### Elastic constant C44, Debye temperature and density in crystals of the CsCl type, computed values

For 14 crystals of the CsCl type, elastic constant C44, Debye temperature and density were computed using PET-OMat-S in UPET 0.3.1, and the results are collected below.

```
crystal  C44 (GPa)  elastic Debye temperature (K)  density (g/cm³)
CaPd            24                         161.28             5.48
ZrZn            66                         295.61             6.98
GdZn            39                         225.70             7.86
YAg             31                         234.23             6.75
MnMo            71                         332.00             9.38
TiNi            48                         316.03             6.52
LiIn            30                         233.66             5.12
LaAg            19                         177.47             7.27
GaCo           101                         374.26             8.92
ScAg            41                         235.82             6.25
MgAu            48                         227.19            10.18
ScCo            56                         413.52             5.67
TiOs           123                         425.41            13.32
LaCd            29                         130.01             6.84
```

The Debye temperature mostly follows the elastic constant C44: the higher the one, the higher the other, with some exceptions. GdZn and LiIn go against this: GdZn has the higher elastic constant C44 (39 GPa against 30 GPa), yet its Debye temperature is lower, 225.70 K against 233.66 K. Between LaCd (130.01 K) and TiOs (425.41 K) lies the whole spread of Debye temperature in this table. Each step down the group decreases the Debye temperature, as the series shows: ScAg 235.82 K, YAg 234.23 K, LaAg 177.47 K.